# Point defects in crystals that contain tellurium: change in volume per atom and maximum gap near the Fermi level

Calculations with r2SCAN+rVV10 in the unnamed plane-wave code were carried out for 20 point defects in crystals that contain tellurium. The table lists the resulting change in volume per atom and maximum gap near the Fermi level.

```
crystal     crystal structure                      defect  change in volume (%)  max. gap near the Fermi level (eV)
Ge4TeSeS2                  Pm                       25% N                -4.113                                 0.7
CdTe                 wurtzite                    12.5% Ge                -2.765                                 0.8
SnSb2Te4                 R-3m                      25% Ga                -2.515                                 0.3
Ge4SnTe4S                 R3m  Sb-doped, cell of 30 atoms                -1.779                                 0.4
PbTe                rock salt   V-doped, cell of 32 atoms                -1.769                                 0.7
Bi4Sb2Te9                C2/m  Ge-doped, cell of 30 atoms                -1.710                                 0.5
W3MoTe8                 P-6m2                    4.17% As                -1.374                                 0.4
GeBi2Te4                 R-3m                    12.5% Hg                -1.137                                 0.9
SnBiSbTe4                C2/m  In-doped, cell of 42 atoms                -0.737                                 0.4
ScInTe3                Cmc2_1  Bi-doped, cell of 30 atoms                -0.588                                 0.2
WTe2                 P6_3/mmc  Sn-doped, cell of 24 atoms                -0.539                                 0.4
W4Te7Se                    Cm  Sb-doped, cell of 24 atoms                -0.372                                 0.5
Sb2Te3                   R-3m  Sc-doped, cell of 35 atoms                -0.214                                 0.7
ZnTe              zinc blende                     3.7% Cl                -0.004                                 1.5
GeSb2Te4                  R3m  Na-doped, cell of 49 atoms                 0.018                                 0.2
Ga3InTeSe3               P3m1  Al-doped, cell of 32 atoms                 0.106                                 0.8
GeSb4Te6S               P-3m1  Hf-doped, cell of 36 atoms                 0.218                                 0.5
Cd4Te3S                  Pmm2  Bi-doped, cell of 32 atoms                 0.281                                 0.6
Zn2AlCuTe4              I-42m  In-doped, cell of 40 atoms                 0.992                                 1.5
Ge2As2Te5               P-3m1  Sn-doped, cell of 36 atoms                 1.209                                 0.3
```

The upper end of the change in volume per atom range was 1.209 %, for Sn-doped Ge2As2Te5. The lower end was -4.113 %, for Ge4TeSeS2 with 25% N. The data showed no consistent trend between the change in volume per atom and the maximum gap near the Fermi level.